### Gap between filled and empty levels, distance to the site's neighbours and change in volume per atom of cadmium-doped crystals that contain germanium

For 10 cadmium-doped crystals that contain germanium, the gap between filled and empty levels, distance to the site's neighbours and change in volume per atom given here were calculated with r2SCAN, using the unnamed plane-wave code.

| crystal | crystal structure | defect | gap between filled and empty levels (eV) | mean distance to neighbours (Å) | change in volume (%) |
|---|---|---|---|---|---|
| Ga4GeO8 | C2/m | Cd-doped, cell of 26 atoms | 0.027 | 2.184 | 4.509 |
| ZnGeO3 | Pnma | Cd-doped, cell of 40 atoms | 2.594 | 2.203 | 1.538 |
| Mg2GeO4 | spinel | Cd-doped, cell of 56 atoms | 3.565 | 2.225 | 1.616 |
| MgZnSiGeO6 | R3 | Cd-doped, cell of 40 atoms | 4.073 | 2.235 | 2.521 |
| ZnGeP2 | I-42d | Cd-doped, cell of 40 atoms | 1.452 | 2.511 | 1.254 |
| Cu2HgGeS4 | Pmn2_1 | Cd-doped, cell of 32 atoms | 0.447 | 2.552 | −0.137 |
| Ge | diamond | Cd-doped, cell of 32 atoms | 0.000 | 2.565 | 1.449 |
| ZnGeSb2 | I-42d | Cd-doped, cell of 32 atoms | 0.074 | 2.763 | 1.348 |
| CuAgHgGeTe4 | I-4 | Cd-doped, cell of 40 atoms | 0.000 | 2.860 | −0.002 |
| GeTe | R3m | Cd-doped, cell of 32 atoms | 0.345 | 3.088 | 0.238 |

The change in volume per atom and the distance to the site's neighbours tend to move in opposite directions: a larger change in volume per atom usually comes with a smaller distance to the site's neighbours. For Cd-doped MgZnSiGeO6 (change in volume per atom 2.521 %, distance to the site's neighbours 2.235 Å) and Cd-doped ZnGeO3 (change in volume per atom 1.538 %, distance to the site's neighbours 2.203 Å), the tendency fails: the larger change in volume per atom belongs to Cd-doped MgZnSiGeO6, yet its distance to the site's neighbours is larger. Among these crystals, Cd-doped GeTe has the largest distance to the site's neighbours, at 3.088 Å, and Cd-doped Ga4GeO8 the smallest, at 2.184 Å. The 4 crystals that contain oxygen have a mean distance to the site's neighbours of 2.212 Å, and the others one of 2.723 Å.